# Exercise: minimum direct gaps for crystals that contain boron

The table holds calculated minimum direct gaps for 11 crystals that contain boron. The method was LDA, and the program was ABINIT. Before these calculations, the structures had been relaxed with r2SCAN+rVV10. Note the mean atomic mass column. It is taken from the formula, not from the calculations.

\begin{tabular}{lrr}
\hline
crystal & minimum direct gap (eV) & mean atomic mass (u) \\
\hline
GaBP2 (P-6m2) & 0.7 & 36 \\
GaBN2 (P3m1) & 1.0 & 27 \\
InBN2 (Aem2) & 2.0 & 38 \\
GaBN2 (Pmma) & 2.3 & 27 \\
AlBN2 (Pmma) & 2.7 & 16 \\
AlB2N3 (C2/m) & 2.9 & 15 \\
AlB2N3 (Cm) & 3.2 & 15 \\
AlBN2 (Aem2) & 3.2 & 16 \\
BN (P6\_3/mmc) & 4.5 & 12 \\
BN (R3m) & 4.6 & 12 \\
B2O3 (R-3c) & 4.8 & 14 \\
\hline
\end{tabular}

There is a trend. A higher mean atomic mass tends to go with a smaller minimum direct gap. Compare AlBN2 (Aem2) and AlB2N3 (C2/m). The mean atomic mass is higher for AlBN2 (Aem2), 16 u against 15 u. Still, the minimum direct gap of AlBN2 (Aem2) is larger, 3.2 eV against 2.9 eV. Split the table in two. The 3 crystals that contain gallium have a mean minimum direct gap of 1.3 eV. The rest have 3.5 eV. Of all the crystals, B2O3 has the largest minimum direct gap. It is 4.8 eV. At the other end stands GaBP2, with 0.7 eV.